Computed distance to the site's neighbours and maximum gap near the Fermi level across point defects in crystals that contain indium

For 12 point defects in crystals that contain indium, the table gives the distance to the site's neighbours and maximum gap near the Fermi level. These are calculated values, obtained with PBEsol in GPAW 26.7.0.

| crystal | crystal structure | defect | mean distance to neighbours (Å) | max. gap near the Fermi level (eV) |
|---|---|---|---|---|
| SrInAs | P3m1 | 16.7% Na | 3.0410 | 0.25 |
| GaInSeS | – | Br-doped, sheet, cell of 36 atoms | 2.6936 | 1.32 |
| Al3InP4 | P-4m2 | Sn-doped, cell of 32 atoms | 2.5530 | 1.40 |
| AlGaInSb3 | Imm2 | 16.7% Ge | 2.5524 | 0.20 |
| Al2In3As2P3 | Cm | 16.7% Si | 2.5509 | 0.77 |
| AlInP2 | P-4m2 | 10% Sn | 2.5368 | 1.41 |
| AlGa2InS6 | R3 | Zn-doped, cell of 30 atoms | 2.5282 | 1.09 |
| Ga2InSe3 | – | 16.7% Ge, sheet | 2.5240 | 1.47 |
| LiIn2CuSe4 | I-4 | 12.5% Ti | 2.4596 | 0.70 |
| Al5InAs6 | Cm | Si-doped, cell of 24 atoms | 2.4261 | 0.73 |
| AlInCdO4 | R3m | Cl-doped, cell of 28 atoms | 2.4218 | 0.87 |
| In2O3 | R-3c | Cd-doped, cell of 30 atoms | 2.2580 | 0.84 |

Of all entries, SrInAs with 16.7% Na has the largest distance to the site's neighbours (3.0410 Å) and Cd-doped In2O3 has the smallest distance to the site's neighbours (2.2580 Å). There is no clear trend linking the distance to the site's neighbours to the maximum gap near the Fermi level in this set. For the 3 entries that contain arsenic, the distance to the site's neighbours averages 2.6727 Å. For all other entries the average is 2.5030 Å.